Here 11 crystals of space group Pmn2_1 are set out with their volume per atom and density of states near the Fermi level. None of these figures is measured: each was computed with LDA in GPAW.

<table>
<tr><th>crystal</th><th>volume per atom (Å³)</th><th>DOS within 0.2 eV of the Fermi level (states/eV per atom)</th></tr>
<tr><td>CoIrSiGe</td><td>13.274</td><td>0.7</td></tr>
<tr><td>CoPdSiGe</td><td>13.321</td><td>0.3</td></tr>
<tr><td>NiPdSiGe</td><td>13.567</td><td>0.3</td></tr>
<tr><td>NiPtSiGe</td><td>13.784</td><td>0.3</td></tr>
<tr><td>Pd2GeSn</td><td>16.900</td><td>0.2</td></tr>
<tr><td>Pt2SiGe</td><td>15.242</td><td>0.2</td></tr>
<tr><td>CoPtSiGe</td><td>13.562</td><td>0.2</td></tr>
<tr><td>NiIrSiGe</td><td>13.481</td><td>0.2</td></tr>
<tr><td>PtIrGe2</td><td>15.366</td><td>0.1</td></tr>
<tr><td>GeSn2C</td><td>20.683</td><td>0.1</td></tr>
<tr><td>GaCuSe2</td><td>21.157</td><td>0.0</td></tr>
</table>

The density of states near the Fermi level and the volume per atom broadly move in opposite directions: the crystals with a higher density of states near the Fermi level are, for the most part, those with a smaller volume per atom. Compare NiPtSiGe with NiIrSiGe: NiPtSiGe has the higher density of states near the Fermi level, 0.3 states/eV per atom as against 0.2 states/eV per atom, and yet its volume per atom (13.784 Å³) is larger than that of NiIrSiGe (13.481 Å³). Looking down the volume per atom column, the values run from 13.274 Å³ for CoIrSiGe up to 21.157 Å³ for GaCuSe2. Splitting the table, the mean volume per atom is 13.747 Å³ for the 7 crystals that contain silicon and 18.526 Å³ for the remaining ones.